### Calculated electron affinity, ionisation energy and band gap of films that contain oxygen

Using GPAW and PBEsol, we calculated the electron affinity, ionisation energy and band gap for 9 films that contain oxygen, and the table shows the results.

```
crystal          crystal structure                     film  electron affinity (eV)  ionisation energy (eV)  band gap (eV)
Al2O3(0001)                      –  11 Å, Al at the surface                     1.7                     6.6           4.89
WO3(100)                    P4/ncc                    5.3 Å                     5.9                     8.4           2.53
AlCoO3(0001)                   R-3                   12.9 Å                     5.0                     5.8           0.77
Zr3Ti2O10(100)                   –   9 Å, Ti at the surface                     4.3                     6.0           1.69
HfTiO4(010)                 P2_1/m                    5.8 Å                     3.5                     7.6           4.13
Zn5S3O2(110)                     –   10 Å, O at the surface                     4.3                     5.5           1.21
PbCO3(010)                       –    8 Å, O at the surface                     3.3                     6.9           3.54
TiO2(001)                   P2_1/c                    7.4 Å                     4.8                     7.7           2.91
AlIn2Cu3O6(100)               C2/m                   21.1 Å                     5.5                     5.7           0.19
```

No crystal in the table exceeds the band gap of Al2O3(0001), at 4.89 eV, and none falls below that of AlIn2Cu3O6(100), at 0.19 eV. The electron affinity generally moves against the band gap. Crystals with a larger band gap mostly show a smaller electron affinity, even if not all of them do. WO3(100) and AlCoO3(0001) go against this trend. WO3(100) has the larger band gap (2.53 eV against 0.77 eV), yet its electron affinity is larger, at 5.9 eV against 5.0 eV.